### Crystals that contain aluminium: bulk modulus and band gap

Below are bulk modulus and band gap of 11 crystals that contain aluminium, calculated with PBE using VASP 6.6.1.

```
crystal,structure,bulk modulus (GPa),band gap (eV)
AlGaB2N4,Pm,235,3.83
Sc2AlBiO6,R-3,140,2.86
K2AlAgCl6,Fm-3m,29,2.19
Al2InAs3,Imm2,61,0.89
ScAlGaN3,I4mm,206,0.84
Al4Sb3P,P-43m,56,0.78
Al2SbP,P-4m2,63,0.61
Al2CuRh,Heusler,156,0.00
AlNiAgRu,F-43m,166,0.00
AlAg,R-3m,88,0.00
AlRu4Ge3,Im-3m,213,0.00
```

The bulk modulus is highest for AlGaB2N4 and lowest for K2AlAgCl6, at 235 GPa and 29 GPa respectively. In this table, bulk modulus and band gap show no clear relation.